This table gathers calculated values of the mean nearest-neighbour distance and elastic constant C33 for 14 crystals that contain iron. All of them come from SevenNet-0 calculations run in SevenNet.

| crystal | structure | mean nearest-neighbour distance (Å) | C33 (GPa) |
|---|---|---|---|
| Al2FeRu | P4/mmm | 2.55 | 219.9 |
| Li2Fe2AsP | P4mm | 2.39 | 66.8 |
| GaFeSb2O6 | R3 | 1.97 | 82.7 |
| Fe2NiPt | P3m1 | 2.49 | 393.4 |
| Fe2Co2Ni | R3m | 2.49 | 348.3 |
| Ti4CrFe2Pt | R3m | 2.56 | 207.0 |
| Fe3Co2Ni | P-3m1 | 2.46 | 207.0 |
| MnFeNi6 | P4/mmm | 2.51 | 221.1 |
| Ti4CrFe2Ir | R3m | 2.55 | 222.8 |
| ZnCrInFe | P4mm | 2.54 | 108.5 |
| Fe2CoNi | R-3m | 2.51 | 329.4 |
| MnFe2Ni9 | P-3m1 | 2.50 | 277.7 |
| Ti4CrFe2Cu | R3m | 2.54 | 148.8 |
| Fe2Co5Ni3 | P3m1 | 2.42 | 414.8 |

Within this set of crystals, the mean nearest-neighbour distance does not depend on the elastic constant C33 in any evident manner. Among all entries, Ti4CrFe2Pt shows the largest mean nearest-neighbour distance and GaFeSb2O6 the smallest mean nearest-neighbour distance, with values of 2.56 Å and 1.97 Å respectively.